Calculated minimum direct gap, density and longitudinal speed of sound of crystals of space group C2/m that contain oxygen

The table below summarises the minimum direct gap, density and longitudinal speed of sound of 8 crystals of space group C2/m that contain oxygen. All values were obtained from r2SCAN calculations performed in VASP 6.6.1.

| crystal | minimum direct gap (eV) | density (g/cm³) | longitudinal speed of sound (km/s) |
|---|---|---|---|
| SiO2 | 6.89 | 4.07 | 10.810 |
| Al2O3 | 5.87 | 3.62 | 9.989 |
| Y2Si2O7 | 5.44 | 4.00 | 7.617 |
| TiO2 | 3.39 | 3.70 | 8.857 |
| MgV2O6 | 3.06 | 3.16 | 5.014 |
| V2Cd2O7 | 3.04 | 4.67 | 5.395 |
| AgNbO3 | 2.07 | 5.81 | 4.099 |
| NbCuO3 | 1.29 | 4.95 | 4.301 |

Of the crystals considered, SiO2 has the highest longitudinal speed of sound, at 10.810 km/s, whereas AgNbO3 has the lowest, at 4.099 km/s. In broad terms, the longitudinal speed of sound tends to be higher where the minimum direct gap is larger. One exception is Y2Si2O7 relative to TiO2. The minimum direct gap is 5.44 eV for Y2Si2O7 and 3.39 eV for TiO2, but the longitudinal speed of sound of Y2Si2O7, 7.617 km/s, is lower than the 8.857 km/s of TiO2.